Table of formation energy, density and volume per atom for crystals of space group Pm

For 10 crystals of space group Pm, the formation energy, density and volume per atom were calculated with MACE-MPA-0+D3(BJ) in MACE. The results are listed in the table below. Unlike the calculated properties, the mean atomic mass requires nothing beyond the formula.

\begin{tabular}{lrrrr}
\hline
crystal & mean atomic mass (u) & formation energy (eV/atom) & density (g/cm³) & volume per atom (Å³) \\
\hline
ZrSi2N4 & 29.1 & -1.0980 & 4.062 & 11.88 \\
MgZnO2 & 30.4 & -2.2154 & 4.216 & 11.98 \\
Al7Ga2InP10 & 37.6 & -0.4978 & 3.017 & 20.72 \\
Al3GaIn4As2P6 & 59.1 & -0.3036 & 4.178 & 23.49 \\
AlInSeS & 63.2 & -0.6365 & 4.089 & 25.67 \\
ZrTi2Pb3O9 & 63.5 & -2.5466 & 7.763 & 13.58 \\
Sb8SeS11 & 70.3 & -0.3785 & 4.803 & 24.30 \\
Zn2CdHgS4 & 71.5 & -0.6243 & 5.295 & 22.42 \\
Cd8TeSe3S4 & 87.0 & -0.5843 & 5.209 & 27.73 \\
LiInBi7SbTe14 & 145.5 & -0.2952 & 7.475 & 32.33 \\
\hline
\end{tabular}

In most of the table, where the mean atomic mass is higher, the volume per atom is larger as well. Zn2CdHgS4 and AlInSeS run against this tendency. Although the mean atomic mass of Zn2CdHgS4 is higher, 71.5 u as against 63.2 u, its volume per atom (22.42 Å³) is smaller than that of AlInSeS (25.67 Å³). With mean atomic masses of 63.2 u and 63.5 u, AlInSeS and ZrTi2Pb3O9 are almost equal in mean atomic mass. Their volumes per atom, 25.67 Å³ and 13.58 Å³, are not.